## Results for crystals of two elements: densities of states near the Fermi level

The following table covers 9 crystals of two elements. It shows their calculated densities of states near the Fermi level, obtained with WC in FLEUR. These results rest on structures relaxed with r2SCAN, which is another method than the one used here. One column needs no calculation at all. The mean atomic mass comes straight from the chemical formula.

<table>
<tr><th>crystal</th><th>DOS within 0.2 eV of the Fermi level (states/eV per atom)</th><th>mean atomic mass (u)</th></tr>
<tr><td>NiRu2 (CdI2 type)</td><td>1.425</td><td>86.9</td></tr>
<tr><td>CoRu3 (Pmm2)</td><td>1.036</td><td>90.5</td></tr>
<tr><td>Sc2C (I4_1/amd)</td><td>0.786</td><td>34.0</td></tr>
<tr><td>ScP2 (P6/mmm)</td><td>0.477</td><td>35.6</td></tr>
<tr><td>Nb2N (P-31m)</td><td>0.399</td><td>66.6</td></tr>
<tr><td>V3B2 (P4/mbm)</td><td>0.365</td><td>34.9</td></tr>
<tr><td>Cu4Ag3 (I4/mmm)</td><td>0.307</td><td>82.5</td></tr>
<tr><td>CdAu3 (Fm-3m)</td><td>0.280</td><td>175.8</td></tr>
<tr><td>SiSn2 (Imma)</td><td>0.100</td><td>88.5</td></tr>
</table>

Put the density of states near the Fermi level column next to the mean atomic mass column and no pattern appears. In this set there is no clear link between them. The highest density of states near the Fermi level in this set belongs to NiRu2, and the lowest density of states near the Fermi level belongs to SiSn2. Their values are 1.425 states/eV per atom and 0.100 states/eV per atom.